The table below collects the density and formation energy for 8 crystals that contain hafnium, computed with r2SCAN+D3(BJ) in the unnamed plane-wave code. Unlike the other columns, the mean atomic mass follows from the formula alone.

```
crystal     structure  density (g/cm³)  mean atomic mass (u)  formation energy (eV/atom)
Hf2InPt2Sb      I-42d            12.92                   164                      −1.030
Hf3TiTe8         R-3m             7.20                   134                      −0.925
Hf2Te3S          C2/m             7.05                   129                      −1.188
HfSeS            P2/m             6.72                    97                      −1.719
HfTiSe4          C2/m             6.36                    90                      −1.410
Sr2HfSnO6        I4/m             7.07                    57                      −3.134
HfGe2N4         I-42d             7.83                    54                      −0.650
Mg2HfSiO6          R3             5.93                    35                      −3.189
```

On the whole, density and formation energy go up together, in the sense that crystals whose density is higher mostly have a higher formation energy. Take Sr2HfSnO6 and HfTiSe4, though. The density of Sr2HfSnO6 is higher, 7.07 g/cm³ to 6.36 g/cm³, but its formation energy, at −3.134 eV/atom, is lower than the −1.410 eV/atom of HfTiSe4.